## Calculated minimum optical phonon frequency, elastic constant C13 and mean nearest-neighbour distance of crystals of space group R-3m that contain nitrogen

Calculated minimum optical phonon frequency, elastic constant C13 and mean nearest-neighbour distance for 9 crystals of space group R-3m that contain nitrogen. Method: MACE-MPA-0. Code: MACE.

```
crystal    min. optical phonon at Γ (cm⁻¹)  C13 (GPa)  mean nearest-neighbour distance (Å)
Sc4BN5                              −514.8        104                                 2.17
Y3Ga2N5                             −229.0         86                                 2.32
TaNb3C2N2                             20.9        281                                 2.23
Nb4AlN5                               58.2        249                                 2.16
AlIn4N5                               72.4        101                                 2.28
YInN2                                 90.1         71                                 2.40
Sc4GaN5                               91.5         87                                 2.22
CdGeN2                                97.4         39                                 1.89
Sc4AlN5                              126.8         85                                 2.21
```

The minimum optical phonon frequency of Sc4AlN5 is the highest here, 126.8 cm⁻¹. That of Sc4BN5 is the lowest, −514.8 cm⁻¹. Minimum optical phonon frequency and elastic constant C13 tend to move in opposite directions here. There are exceptions. Compare TaNb3C2N2 and Sc4BN5. TaNb3C2N2 has the higher minimum optical phonon frequency, 20.9 cm⁻¹ against −514.8 cm⁻¹. But its elastic constant C13 is higher, 281 GPa against 104 GPa. The table lists some phonon frequencies as negative. These are imaginary frequencies. They show that this form of the structure is not stable.